Computed values of density and volume per atom for crystals that contain oxygen

The following table gives the calculated density and volume per atom of 11 crystals that contain oxygen. The calculations were carried out with SevenNet-0+D3(BJ) in SevenNet. No calculation enters the mean atomic mass, which is fixed by the formula of each crystal.

```
crystal             density (g/cm³)  mean atomic mass (u)  volume per atom (Å³)
Al2GaInO6 (R3)                5.675                 33.45                   9.8
ZrHfTi2O8 (C2/m)              5.845                 41.12                  11.7
Li2HgGeO4 (C222_1)            5.704                 43.89                  12.8
Ca2HfSnO6 (P4/mmm)            5.863                 47.34                  13.4
Sr2CaTeO6 (C2/m)              5.177                 43.89                  14.1
MgCd5O6 (C2)                  5.975                 56.86                  15.8
Rb4Al3GaO8 (P-4m2)            3.816                 38.78                  16.9
SnSiO4 (F222)                 3.366                 35.13                  17.3
ZrSiO4 (F222)                 2.657                 30.55                  19.1
ZrO2 (Pnma)                   3.119                 41.07                  21.9
TiO2 (Fd-3m)                  1.799                 26.62                  24.6
```

- As a rule, though not without exceptions, the crystals with the higher densities are those with the smaller volumes per atom.
- Comparison of MgCd5O6 with Al2GaInO6 shows a departure from this pattern. The density of MgCd5O6 is higher (5.975 g/cm³ compared with 5.675 g/cm³), whereas its volume per atom is larger (15.8 Å³ compared with 9.8 Å³).
- The higher density of MgCd5O6, which has the larger volume per atom, is explained by the mean atomic mass alone. For MgCd5O6 it amounts to 56.86 u, whereas for Al2GaInO6 it is 33.45 u.
- Among the crystals listed, TiO2 has the largest volume per atom, at 24.6 Å³, whereas the smallest volume per atom, 9.8 Å³, belongs to Al2GaInO6.